Computed Debye temperature, elastic constant C12 and maximum zone-centre phonon frequency without LO shift for crystals of four elements

The table below lists the Debye temperature, elastic constant C12 and maximum zone-centre phonon frequency without LO shift of 13 crystals of four elements, calculated with MACE-MPA-0+D3(BJ) in MACE.

| crystal | elastic Debye temperature (K) | C12 (GPa) | max. phonon at Γ, no LO shift (cm⁻¹) |
|---|---|---|---|
| Hf2AlPt2Sb (I-42d) | 273.94 | 131 | 288.64 |
| In5Sb2AsP2 (R3m) | 199.49 | 41 | 320.84 |
| Li2HgSiTe4 (I-42m) | 144.34 | 27 | 364.31 |
| CuSiPS (R3m) | 350.50 | 73 | 469.22 |
| LaIn2PO6 (P-3m1) | 358.78 | 130 | 567.44 |
| Sc2CdSnO6 (P-3m1) | 293.00 | 117 | 656.28 |
| Cd2SiSnO6 (R3) | 396.57 | 139 | 669.13 |
| Sr2TiPbO6 (Fm-3m) | 467.12 | 81 | 774.19 |
| LuSc2AlO6 (P-6m2) | 515.52 | 167 | 782.28 |
| BaZr2PbO6 (Fm-3m) | 467.93 | 90 | 795.52 |
| LiLaSn2O6 (Fm-3m) | 525.85 | 87 | 847.44 |
| Cs2MgS2O6 (R-3m) | 308.67 | 46 | 853.58 |
| MgZnFeH6 (F-43m) | 666.50 | 93 | 1930.44 |

Start with the extremes: the Debye temperature is highest for MgZnFeH6, at 666.50 K, and lowest for Li2HgSiTe4, at 144.34 K. Compare the maximum zone-centre phonon frequency without LO shift and Debye temperature columns: a higher maximum zone-centre phonon frequency without LO shift tends to go with a higher Debye temperature.

Not every pair follows this. For Cs2MgS2O6 and Sr2TiPbO6 the maximum zone-centre phonon frequency without LO shift is 853.58 cm⁻¹ and 774.19 cm⁻¹, and the Debye temperature is 308.67 K and 467.12 K, so Cs2MgS2O6 has the higher maximum zone-centre phonon frequency without LO shift but the lower Debye temperature. LiLaSn2O6 and Cs2MgS2O6 have nearly the same maximum zone-centre phonon frequency without LO shift (847.44 cm⁻¹ and 853.58 cm⁻¹), but their Debye temperature differs clearly: 525.85 K against 308.67 K. Some of these crystals exist only on paper, and calculations like these do not show which of them can be made.